### Calculated mean nearest-neighbour distance and density for crystals of space group I4/mmm

The following 11 crystals of space group I4/mmm were calculated with MACE-MPA-0 in MACE, and the table reports their mean nearest-neighbour distance and density.

| crystal | mean nearest-neighbour distance (Å) | density (g/cm³) |
|---|---|---|
| Sr2AlO4 | 2.121 | 4.72 |
| LuMn4Al8 | 2.597 | 5.26 |
| BaO2 | 1.890 | 5.38 |
| HfMn4Al8 | 2.570 | 5.45 |
| Ba2ZrO4 | 2.285 | 5.80 |
| Eu2CuO4 | 2.162 | 7.63 |
| GdRu2Si2 | 2.551 | 8.07 |
| CoNi2Cu2 | 2.483 | 8.85 |
| Ag5Hg4 | 2.964 | 12.32 |
| W4Mo3 | 2.740 | 15.30 |
| Pt2W | 2.751 | 19.92 |

The mean nearest-neighbour distances range from 1.890 Å for BaO2 to 2.964 Å for Ag5Hg4. Crystals with a higher density tend to have a larger mean nearest-neighbour distance as well, although the trend is not without exceptions. One departure concerns Eu2CuO4 and LuMn4Al8. The density is 7.63 g/cm³ for Eu2CuO4 and 5.26 g/cm³ for LuMn4Al8, while the mean nearest-neighbour distance is 2.162 Å and 2.597 Å respectively, so the mean nearest-neighbour distance of Eu2CuO4 is smaller despite the higher density.